This table contains volume per atom and formation energy of 14 crystals of space group P4/m, computed at the MACE-MPA-0 level with MACE. The mean atomic mass is not a calculated result. It follows directly from the chemical formula.

| crystal | volume per atom (Å³) | mean atomic mass (u) | formation energy (eV/atom) |
|---|---|---|---|
| CaTiB4C4 | 9.343 | 18 | −0.191 |
| CaZrB4C4 | 9.582 | 22 | −0.323 |
| CaHfB4C4 | 9.364 | 31 | −0.296 |
| CaTaB4C4 | 8.982 | 31 | −0.068 |
| LaYB4C4 | 10.833 | 32 | −0.479 |
| Sc8AlInN10 | 11.302 | 32 | −1.621 |
| Al5CoNi4 | 11.931 | 43 | −0.645 |
| Sr2NbSnO6 | 13.764 | 48 | −2.632 |
| HfGe2SnO6 | 12.868 | 54 | −1.873 |
| Sr2HfSnO6 | 13.817 | 57 | −2.957 |
| ReMoS6 | 21.018 | 59 | −0.065 |
| ReWS6 | 21.156 | 70 | −0.054 |
| Fe5CuRh4 | 13.469 | 75 | 0.013 |
| Hf4AlNi4Sn | 16.495 | 109 | −0.576 |

In general, the volume per atom is larger where the mean atomic mass is higher. One exception is given by Fe5CuRh4 and Sr2HfSnO6, with values of mean atomic mass of 75 u and 57 u and values of volume per atom of 13.469 Å³ and 13.817 Å³. Here the crystal with the higher mean atomic mass, Fe5CuRh4, has the smaller volume per atom. Among the listed crystals, 5 contain boron. Their mean volume per atom is 9.621 Å³, compared with 15.091 Å³ for the rest.